This table gathers 11 aluminium-doped crystals and gives the maximum gap near the Fermi level, distance to the site's neighbours and change in volume per atom of each, as PBEsol predicts them in VASP.

| crystal | crystal structure | defect | max. gap near the Fermi level (eV) | mean distance to neighbours (Å) | change in volume (%) |
|---|---|---|---|---|---|
| SiGeSn2O8 | Cmmm | Al-doped, cell of 24 atoms | 1.99 | 1.9289 | -3.3 |
| Y2ScInN4 | R3m | Al-doped, cell of 32 atoms | 0.68 | 2.2164 | -1.9 |
| Ga2InN3 | P6_3mc | Al-doped, cell of 36 atoms | 0.62 | 1.9327 | -0.4 |
| ZrTiPb2O6 | P4mm | Al-doped, cell of 30 atoms | 2.35 | 1.8189 | -0.3 |
| ZnSnSe2 | Pm | Al-doped, cell of 32 atoms | 0.38 | 3.1343 | -0.3 |
| ZnSnO3 | R32 | Al-doped, cell of 40 atoms | 1.05 | 1.9791 | -0.2 |
| MgZn2O3 | R3 | Al-doped, cell of 24 atoms | 1.32 | 1.8028 | 0.1 |
| SiC | R3m | Al-doped, cell of 40 atoms | 1.70 | 1.9770 | 0.8 |
| Si2Ge3SnN8 | Imm2 | Al-doped, cell of 28 atoms | 2.16 | 2.0025 | 1.1 |
| ZnCdSe2 | P-4m2 | Al-doped, cell of 32 atoms | 0.69 | 2.4388 | 1.4 |
| BN | zinc blende | Al-doped, cell of 54 atoms | 4.10 | 1.7506 | 2.7 |

Sort the crystals by distance to the site's neighbours, and their maximum gaps near the Fermi level mostly run the other way. Compare Al-doped Si2Ge3SnN8 with Al-doped Ga2InN3. The distance to the site's neighbours is larger for Al-doped Si2Ge3SnN8, 2.0025 Å against 1.9327 Å, and still the maximum gap near the Fermi level of Al-doped Si2Ge3SnN8 is larger: 2.16 eV against 0.62 eV. Between Al-doped ZnSnSe2, at 0.38 eV, and Al-doped BN, at 4.10 eV, lie the maximum gaps near the Fermi level of all the other crystals. Split the table in two: 4 crystals contain zinc and average a maximum gap near the Fermi level of 0.86 eV, and the remaining ones average 1.94 eV.